# Calculated surface energy and mean nearest-neighbour distance for films that contain palladium

Using r2SCAN in VASP, the surface energy and mean nearest-neighbour distance were calculated for 15 films that contain palladium, and the results are tabulated below.

\begin{tabular}{lrrrr}
\hline
crystal & crystal structure & film & surface energy (J/m²) & mean nearest-neighbour distance (Å) \\
\hline
PdSe2(001) & Pa-3 & 9.4 Å & 0.26 & 2.45 \\
In2Pd(010) & I4/mmm & 9.1 Å & 0.71 & 2.82 \\
Sr2PdO3(001) & Immm & 6.4 Å & 0.74 & 2.21 \\
Cs2PdPt2Se4(110) & Fmmm & 11.4 Å & 0.81 & 2.70 \\
Pd2As(10-10) & P-62m & 17.3 Å & 0.87 & 2.50 \\
SrPd2Ge2(100) & I4/mmm & 6.6 Å & 0.98 & 2.62 \\
PdSnS(010) & Pca2\_1 & 6.1 Å & 0.99 & 2.43 \\
PdGe(010) & Pnma & 3.6 Å & 1.00 & 2.51 \\
PdP2(100) & C2/c & 11.8 Å & 1.13 & 2.24 \\
Y2Pd2Pb(100) & P4/mbm & 7.7 Å & 1.24 & 2.87 \\
NiPdGe2(100) & Pmn2\_1 & 7.0 Å & 1.35 & 2.36 \\
PdPtSi2(010) & P2\_1/m & 5.3 Å & 1.51 & 2.38 \\
PdPt(110) & P4/mmm & 13.6 Å & 1.89 & 2.74 \\
HfPdSi(001) & Pnma & 3.8 Å & 2.35 & 2.46 \\
PdIr5(10-10) & P-3m1 & 7.0 Å & 2.77 & 2.63 \\
\hline
\end{tabular}

Values of mean nearest-neighbour distance range from 2.21 Å for Sr2PdO3(001) to 2.87 Å for Y2Pd2Pb(100). In this table the surface energy and the mean nearest-neighbour distance show no clear relation.